Calculated values of volume per atom and density for 9 crystals of space group Ccce follow. Method: PBE, program: VASP 6.6.1. The column of mean atomic mass was taken from the formulas, not computed.

| crystal | volume per atom (Å³) | density (g/cm³) | mean atomic mass (u) |
|---|---|---|---|
| TmI4 | 44.5 | 5.04 | 135.3 |
| Mg4Se | 23.9 | 2.45 | 35.2 |
| Ge | 22.8 | 5.30 | 72.6 |
| AlAs4 | 19.9 | 5.44 | 65.3 |
| W2Mo | 19.0 | 13.51 | 154.5 |
| WSi4 | 14.8 | 6.62 | 59.2 |
| ZrH4 | 9.3 | 3.40 | 19.1 |
| B | 6.8 | 2.65 | 10.8 |
| C | 5.5 | 3.59 | 12.0 |

The density is highest for W2Mo at 13.51 g/cm³ and lowest for Mg4Se at 2.45 g/cm³. The mean atomic mass and the density tend to increase together across the table. Counterexample: TmI4, mean atomic mass 135.3 u, density 5.04 g/cm³, against WSi4, mean atomic mass 59.2 u, density 6.62 g/cm³. The mean atomic mass is higher for TmI4, the density lower. TmI4 is less dense than WSi4 despite its heavier atoms, because each atom takes up more room: 44.5 Å³ compared with 14.8 Å³. With density equal to mean atomic mass over volume per atom, that fully accounts for the result. Mg4Se is another exception. Its mean atomic mass is higher than that of C (35.2 u against 12.0 u), yet its density is lower than that of C (2.45 g/cm³ against 3.59 g/cm³). The lower density of Mg4Se comes from the room its atoms take up. Its volume per atom is 23.9 Å³, compared with 5.5 Å³ for C, and this more than offsets the heavier atoms.